Table of minimum direct gap and mean nearest-neighbour distance for crystals of space group P4/mmm

The table lists the minimum direct gap and mean nearest-neighbour distance of 13 crystals of space group P4/mmm, calculated with PBE in the unnamed code.

```
crystal        minimum direct gap (eV)  mean nearest-neighbour distance (Å)
NaLaZr2O6                         3.36                                2.227
Ba2YNbO6                          0.27                                2.231
Sr2ZrHfO6                         3.73                                2.250
CaZr2SnS6                         0.68                                2.695
Sr2TiSnO6                         2.33                                2.144
K6BiAs                            0.27                                3.641
Na2Hf2O5                          2.59                                2.174
Mg2ZrHfO6                         1.05                                2.213
Ca2ZrHfO6                         3.74                                2.230
Ba2NaTlI6                         2.63                                3.635
Ba2NaLaTi4O12                     1.82                                2.128
Ba2ZrHfO6                         3.47                                2.280
SrCa2Zr3O9                        3.64                                2.240
```

Series with one element replaced down its group: Mg2ZrHfO6 1.05 eV, Ca2ZrHfO6 3.74 eV, Sr2ZrHfO6 3.73 eV, Ba2ZrHfO6 3.47 eV. The minimum direct gap does not change monotonically. The mean nearest-neighbour distance does not follow the minimum direct gap in any clear way here. For Na2Hf2O5 and Ba2NaTlI6, the minimum direct gap is close (2.59 eV, 2.63 eV), while the mean nearest-neighbour distance is not (2.174 Å, 3.635 Å). The calculations say nothing about whether all of these crystals can be made. Some have been described only on paper.